# A look at the maximum shift of a host atom and gap between filled and empty levels of point defects in crystals that contain tin

The table below lists the maximum shift of a host atom and gap between filled and empty levels of 10 point defects in crystals that contain tin. I calculated all values with PBE in the unnamed code.

```json
[
  {"crystal": "SiSn7", "crystal structure": "P3m1", "defect": "Si vacancy, cell of 31 atoms", "max. shift of a host atom (Å)": 1.7, "gap between filled and empty levels (eV)": 0.00},
  {"crystal": "Si3Ge3Sn2", "crystal structure": "Cm", "defect": "Si vacancy (site 1 of 3), cell of 31 atoms", "max. shift of a host atom (Å)": 0.6, "gap between filled and empty levels (eV)": 0.00},
  {"crystal": "KSn2Cl5", "crystal structure": "I4/mcm", "defect": "Cl vacancy (1-fold site), cell of 31 atoms", "max. shift of a host atom (Å)": 0.7, "gap between filled and empty levels (eV)": 0.47},
  {"crystal": "ZrHf2Si4SnO16", "crystal structure": "Immm", "defect": "Si vacancy (site 2 of 2), cell of 23 atoms", "max. shift of a host atom (Å)": 0.6, "gap between filled and empty levels (eV)": 0.02},
  {"crystal": "SiGe4Sn3", "crystal structure": "Cm", "defect": "Sn-on-Si antisite, −0.5% biaxial strain in the (11-20) plane, cell of 32 atoms", "max. shift of a host atom (Å)": 0.2, "gap between filled and empty levels (eV)": 0.00},
  {"crystal": "SnSiO4", "crystal structure": "P-42_1m", "defect": "O vacancy (next to 2 Si and 1 Sn), cell of 23 atoms", "max. shift of a host atom (Å)": 0.6, "gap between filled and empty levels (eV)": 1.70},
  {"crystal": "Sn2SeS3", "crystal structure": "–", "defect": "S-on-Se antisite, sheet, cell of 36 atoms", "max. shift of a host atom (Å)": 0.0, "gap between filled and empty levels (eV)": 1.25},
  {"crystal": "SiGeSnN4", "crystal structure": "Pm", "defect": "N vacancy (site 3 of 8), cell of 27 atoms", "max. shift of a host atom (Å)": 0.1, "gap between filled and empty levels (eV)": 0.00},
  {"crystal": "SnS2", "crystal structure": "I-42d", "defect": "Sn vacancy, cell of 29 atoms", "max. shift of a host atom (Å)": 1.1, "gap between filled and empty levels (eV)": 1.41},
  {"crystal": "Mg2SiSnN4", "crystal structure": "I-4", "defect": "Mg vacancy (site 2 of 2), cell of 39 atoms", "max. shift of a host atom (Å)": 0.2, "gap between filled and empty levels (eV)": 0.00}
]
```

Knowing the gap between filled and empty levels of a crystal in this table does not help much in guessing its maximum shift of a host atom. Averaging the gap between filled and empty levels gives 0.25 eV for the 7 crystals that contain silicon and 1.04 eV for all the others.